For 8 crystals of space group R-3m that contain oxygen, the band gaps were calculated at the LDA level in the unnamed plane-wave code. The results are tabulated below. The mean atomic mass was not a result of the calculations. It followed from the chemical formula.

| crystal | mean atomic mass (u) | band gap (eV) |
|---|---|---|
| SiO2 | 20 | 5.8 |
| MgO | 20 | 4.4 |
| LiGaO2 | 27 | 4.3 |
| ScHO2 | 19 | 4.1 |
| MgZnO2 | 30 | 2.9 |
| SnO2 | 50 | 1.6 |
| NaCrO2 | 27 | 0.7 |
| O | 16 | 0.7 |

The mean atomic mass and the band gap appeared unrelated for this set. It was taken into account that LDA usually gives band gaps below the measured values.